**Computed transverse speed of sound, lattice parameter b, volume per atom and lattice parameter c for a set of crystals of space group P2_1/m that contain nitrogen**

The table below lists the transverse speed of sound, lattice parameter b, volume per atom and lattice parameter c of 7 crystals of space group P2_1/m that contain nitrogen. All values were calculated with MACE-MPA-0 using MACE.

| crystal | transverse speed of sound (km/s) | b (Å) | volume per atom (Å³) | c (Å) |
|---|---|---|---|---|
| Hf2GeN4 | 2.349 | 3.4378 | 14.7 | 8.53 |
| GeSn2N4 | 2.490 | 3.3328 | 15.5 | 8.62 |
| Ge2SnN4 | 3.067 | 3.2201 | 14.1 | 8.46 |
| ZrHfNbN3 | 3.436 | 3.1806 | 11.7 | 7.82 |
| Si2SnN4 | 3.747 | 3.0759 | 12.6 | 8.16 |
| Nb2Cr2CN | 4.287 | 3.1169 | 11.5 | 7.15 |
| Ti3CN2 | 6.127 | 3.0183 | 9.7 | 7.39 |

Among the crystals in the table, GeSn2N4 has the largest volume per atom (15.5 Å³), and Ti3CN2 has the smallest volume per atom (9.7 Å³). There is a tendency in the table for the lattice parameter c to be larger where the volume per atom is larger. Nb2Cr2CN and Ti3CN2 are one example that goes against this tendency. Nb2Cr2CN has the larger volume per atom (11.5 Å³ against 9.7 Å³), but its lattice parameter c is smaller: 7.15 Å against 7.39 Å. If we take the 3 crystals that contain germanium, their mean volume per atom is 14.8 Å³. For the remaining crystals it is 11.4 Å³.